Computed maximum atomic orbital moment, density of states near the Fermi level and maximum atomic spin moment across crystals that contain manganese

Using VASP with r2SCAN+SOC, the maximum atomic orbital moment, density of states near the Fermi level and maximum atomic spin moment were calculated for 11 crystals that contain manganese, and the table below gives the values. All calculations start from structures relaxed earlier with r2SCAN. The mean atomic mass follows from the chemical formula alone and is not a result of the calculations.

```
crystal,structure,max. orbital moment of an atom (μB),DOS within 0.2 eV of the Fermi level (states/eV per atom),max. spin moment of an atom (μB),mean atomic mass (u)
Mn2C,I4/mcm,0.003,0.6,2.7,41
Mn5Al4Ga,P4/mmm,0.013,0.5,3.3,45
MnAlCu2,Heusler,0.004,0.3,3.8,52
Mn2AlCo4Ge,P4/mmm,0.015,0.4,3.1,56
MnAlRu2,Heusler,0.026,0.4,2.9,71
MnCoRhGe,F-43m,0.033,0.3,3.6,72
MnCo2Sn,Heusler,0.028,0.5,3.5,73
MnCoIrGe,F-43m,0.045,0.3,3.5,95
MnCo2Pb,Heusler,0.041,0.7,3.6,95
MnCoPtGe,F-43m,0.039,0.2,3.9,95
MnCoAuGe,F-43m,0.052,0.4,4.0,96
```

With 0.052 μB, MnCoAuGe shows the largest maximum atomic orbital moment of the set, whereas Mn2C, at 0.003 μB, shows the smallest maximum atomic orbital moment. Where the mean atomic mass is higher, the maximum atomic orbital moment is mostly larger too. Against this trend, MnAlCu2 has a higher mean atomic mass than Mn5Al4Ga (52 u and 45 u), but a maximum atomic orbital moment that is smaller, 0.004 μB as opposed to 0.013 μB. Taken on their own, the 7 crystals that contain cobalt give a mean maximum atomic orbital moment of 0.036 μB, against 0.011 μB for the rest. Whether all of these crystals can actually be made is not shown by calculations of this kind, and some of them exist only on paper.